**Crystals that contain hydrogen: maximum zone-centre phonon frequency without LO shift, minimum optical phonon frequency and formation energy**

For each of 10 crystals that contain hydrogen, the table shows the maximum zone-centre phonon frequency without LO shift, minimum optical phonon frequency and formation energy. These are calculated values (rev-vdW-DF2, VASP 6.6.1).

| crystal | structure | max. phonon at Γ, no LO shift (cm⁻¹) | min. optical phonon at Γ (cm⁻¹) | formation energy (eV/atom) |
|---|---|---|---|---|
| Cd3H4O5 | P-3m1 | 3672.71 | 27.38 | -1.0992 |
| MnH2O2 | P-3m1 | 3607.29 | 219.83 | -1.1534 |
| CoH2O2 | P-3m1 | 3601.60 | 305.22 | -0.8597 |
| FeH2O2 | P-3m1 | 3598.59 | 259.08 | -0.9685 |
| NiH2O2 | P-3m1 | 3595.64 | 314.23 | -0.9014 |
| SiH | P-3m1 | 2120.69 | 384.22 | 0.0617 |
| Si3H | P-3m1 | 2111.93 | 75.58 | 0.0449 |
| MgIn2H8 | P-3m1 | 1871.85 | -48.09 | 0.1428 |
| TiH2 | I4/mmm | 1389.45 | 1100.46 | -0.5264 |
| Sn2H2S | C2/m | 1243.76 | 42.01 | -0.0441 |

Where the formation energy is higher, the maximum zone-centre phonon frequency without LO shift is usually lower. The tendency does not hold for SiH and TiH2. With 0.0617 eV/atom, SiH has a higher formation energy than TiH2 (-0.5264 eV/atom), while its maximum zone-centre phonon frequency without LO shift, 2120.69 cm⁻¹, is higher than that of TiH2 (1389.45 cm⁻¹).

By formation energy, MgIn2H8 comes out on top with 0.1428 eV/atom and MnH2O2 at the bottom with -1.1534 eV/atom. In the table, 5 crystals contain oxygen. Their mean formation energy is -0.9964 eV/atom, compared with -0.0642 eV/atom for the rest.

If a frequency below is negative, it is imaginary. In that case the structure is not stable in the form shown.